**Films with (100) faces: density of states near the Fermi level, work function and surface energy**

I calculated the density of states near the Fermi level, work function and surface energy of 16 films with (100) faces with PBEsol, using Quantum ESPRESSO 7.5, and the table lists the results.

```
crystal        crystal structure    film  DOS within 0.2 eV of the Fermi level (states/eV per atom)  work function (eV)  surface energy (J/m²)
Mn2Fe3(100)                 C2/m  17.2 Å                                                        1.2                4.23                   3.33
Co6Pd(100)                  C2/m  11.8 Å                                                        1.2                4.44                   2.94
TaNbN(100)                P4/nmm   4.7 Å                                                        0.8                3.88                   2.74
WMoSi4(100)                 C2/m   3.9 Å                                                        1.1                4.46                   2.65
TiSi(100)                   Pnma  16.1 Å                                                        0.5                2.97                   2.62
Al4Ni3Pt(100)               Cmmm  11.6 Å                                                        0.5                4.37                   2.35
PdSi(100)                   Pnma  13.9 Å                                                        0.4                4.95                   1.82
TiCd(100)                 P4/nmm   7.2 Å                                                        1.3                3.77                   1.60
ScIrSi3(100)                I4mm   4.1 Å                                                        0.6                4.70                   1.43
NbWO4(100)               P-42_1m   7.4 Å                                                        0.2                4.83                   1.37
Si9C(100)                   Imm2   5.5 Å                                                        0.2                4.38                   1.29
MnCu2Sn(100)                Ama2   4.3 Å                                                        0.6                4.44                   1.12
La2Bi(100)                I4/mmm   6.9 Å                                                        1.6                2.88                   0.91
CuAg2Sn(100)              Pmn2_1   9.2 Å                                                        0.2                4.60                   0.81
Ca3Au(100)                  Pnma  11.7 Å                                                        0.8                2.87                   0.68
PdF2(100)               P4_2/mnm   4.8 Å                                                        0.9                6.53                   0.51
```

Sorting the crystals by density of states near the Fermi level brings no clear order into their surface energy.